Calculations with r2SCAN in GPAW give the electron affinity, surface energy, ionisation energy and band gap shown here. The set holds 6 films with (11-20) faces that contain sulfur.

```
crystal	crystal structure	film	electron affinity (eV)	surface energy (J/m²)	ionisation energy (eV)	band gap (eV)
CdHgSeS(11-20)	P3m1	8.5 Å	4.471	0.26	6.04	1.567
ZnHgS2(11-20)	R3m	5.9 Å	4.142	0.36	6.08	1.935
Cd2SeS(11-20)	P3m1	8.4 Å	4.133	0.36	6.24	2.108
CsLuS2(11-20)	R-3m	4.0 Å	1.825	0.37	5.21	3.380
NaS(11-20)	P6_3/mmc	11.2 Å	2.746	0.47	4.31	1.562
Ca3SeS2(11-20)	P-6m2	6.0 Å	2.301	0.90	4.53	2.228
```

There is a tendency here. Crystals with a higher surface energy mostly show a lower ionisation energy. Not every crystal fits. Cd2SeS(11-20) has a higher surface energy than CdHgSeS(11-20) (0.36 J/m² against 0.26 J/m²), but a higher ionisation energy (6.24 eV against 6.04 eV). Of all the crystals here, Cd2SeS(11-20) has the highest ionisation energy. Its value is 6.24 eV. The lowest ionisation energy is that of NaS(11-20), 4.31 eV.